For 8 films that contain strontium, the table gives the work function and density of states near the Fermi level. These are calculated values, obtained with LDA in SIESTA. The geometries used here come from an earlier relaxation with PBEsol, not with the method that produced the tabulated values.

```
crystal,crystal structure,film,work function (eV),DOS within 0.2 eV of the Fermi level (states/eV per atom)
BaSrCa8(110),P4/m,18.6 Å,1.6,1.2
BaSrAlGa3(11-20),P3m1,8.8 Å,2.9,0.8
BaSrCuO3(010),Imm2,4.0 Å,3.1,0.8
SrNiO2(001),Cmcm,5.6 Å,3.2,0.8
Ba2SrSi6(010),C2/m,6.0 Å,3.3,0.6
SrAlGa(11-20),P-6m2,8.7 Å,3.3,0.8
SrSnP(100),P4/nmm,10.8 Å,3.4,0.3
SrCu2O3(100),Cmmm,3.9 Å,4.8,0.6
```

The work function mostly runs against the density of states near the Fermi level. Crystals whose density of states near the Fermi level is higher generally show a smaller work function. The trend does not hold for SrCu2O3(100) compared with SrSnP(100). Although SrCu2O3(100) has the higher density of states near the Fermi level, 0.6 states/eV per atom against 0.3 states/eV per atom, its work function of 4.8 eV is larger than the 3.4 eV of SrSnP(100). Of all entries, SrCu2O3(100) has the largest work function (4.8 eV) and BaSrCa8(110) has the smallest work function (1.6 eV).